### Calculated volume per atom, bulk modulus and minimum optical phonon frequency of crystals that contain tungsten

The table holds calculated volume per atom, bulk modulus and minimum optical phonon frequency of 16 crystals that contain tungsten. Method: PET-OMAD-S. Program: UPET.

| crystal | volume per atom (Å³) | bulk modulus (GPa) | min. optical phonon at Γ (cm⁻¹) |
|---|---|---|---|
| HfTa4WC6 (P3m1) | 11.006 | 302.7 | 62.0 |
| VW3CN3 (Cm) | 10.918 | 293.2 | 112.5 |
| Hf3WCN3 (P4mm) | 11.219 | 269.1 | 67.4 |
| WSi2GeO8 (Pm) | 9.018 | 261.4 | 147.0 |
| TiW4 (I4/m) | 15.622 | 248.1 | 145.9 |
| NbWMo2 (Pm) | 15.902 | 241.5 | 142.3 |
| AlWMo2 (P4_2/mmc) | 14.989 | 235.2 | 127.2 |
| PtW2Si3 (Cm) | 14.011 | 225.0 | 94.2 |
| TaWMoAs3 (P3m1) | 16.202 | 190.0 | 104.8 |
| ZrWGe (Ima2) | 17.010 | 177.5 | 86.0 |
| V3Al2WC2 (P3m1) | 12.073 | 177.5 | 85.4 |
| W2TeO9 (Cmmm) | 15.222 | 158.1 | −236.7 |
| HfWS4 (Cmmm) | 19.897 | 111.6 | 51.5 |
| Mg3W2 (Fmmm) | 17.276 | 110.8 | 36.4 |
| La2WS6 (R-3) | 22.568 | 28.6 | −28.0 |
| WS3 (P4/nmm) | 28.468 | 23.8 | −97.4 |

HfTa4WC6 has the highest bulk modulus in the table, 302.7 GPa. The lowest bulk modulus belongs to WS3, with 23.8 GPa. Sorted by bulk modulus, the crystals show a mostly falling volume per atom. A crystal with a higher bulk modulus usually has a smaller volume per atom. NbWMo2 does not follow this. Its bulk modulus is higher than that of V3Al2WC2, 241.5 GPa against 177.5 GPa. Yet its volume per atom is larger: 15.902 Å³ against 12.073 Å³. TiW4 and PtW2Si3 form a further exception. TiW4 has the higher bulk modulus (248.1 GPa, with 225.0 GPa for PtW2Si3). Its volume per atom is nevertheless larger (15.622 Å³, with 14.011 Å³ for PtW2Si3).

In the table below, negative frequencies stand for imaginary ones. Any imaginary frequency shows that the structure is unstable in this form.